For this numerical experiment the distance to the site's neighbours and maximum gap near the Fermi level of 11 point defects in crystals that contain zinc were calculated with PBEsol, using the unnamed code, and the results are collected in the following table.

| crystal | crystal structure | defect | mean distance to neighbours (Å) | max. gap near the Fermi level (eV) |
|---|---|---|---|---|
| MgZnO2 | P-4m2 | 25% Ga | 1.9159 | 1.50 |
| ZnS | R3m | 5% C | 2.0065 | 1.91 |
| MgZnSi2O6 | R3 | In-doped, cell of 40 atoms | 2.0911 | 3.90 |
| Mg5ZnO6 | Amm2 | 3.33% Li | 2.0993 | 2.29 |
| ZnGeO3 | Pnma | In-doped, cell of 40 atoms | 2.1111 | 1.65 |
| CaZnO2 | P-4m2 | Sn-doped, cell of 32 atoms | 2.2201 | 0.51 |
| ZnHgS2 | P6_3mc | Ga-doped, cell of 32 atoms | 2.3234 | 0.24 |
| ZnTe | wurtzite | Si-doped, cell of 36 atoms | 2.3854 | 1.16 |
| Zn5CdTeSe5 | Cm | 6.67% Cu | 2.3979 | 0.82 |
| ZnSe | wurtzite | Pt-doped, cell of 36 atoms | 2.4707 | 0.39 |
| ZnCd5Se2S4 | Cm | Cl-doped, cell of 24 atoms | 2.7279 | 0.82 |

On the whole, the distance to the site's neighbours is smaller where the maximum gap near the Fermi level is larger, even if not every pair of crystals follows this pattern. One pair that departs from this trend is Cl-doped ZnCd5Se2S4 and Ga-doped ZnHgS2. Although the maximum gap near the Fermi level of Cl-doped ZnCd5Se2S4 is larger (0.82 eV compared with 0.24 eV), its distance to the site's neighbours of 2.7279 Å is larger than the 2.3234 Å found for Ga-doped ZnHgS2.

Within the table, Cl-doped ZnCd5Se2S4 has the largest distance to the site's neighbours, at 2.7279 Å, while MgZnO2 with 25% Ga has the smallest, at 1.9159 Å. The mean distance to the site's neighbours amounts to 2.5322 Å among the 3 crystals that contain selenium and to 2.1441 Å among the remaining ones.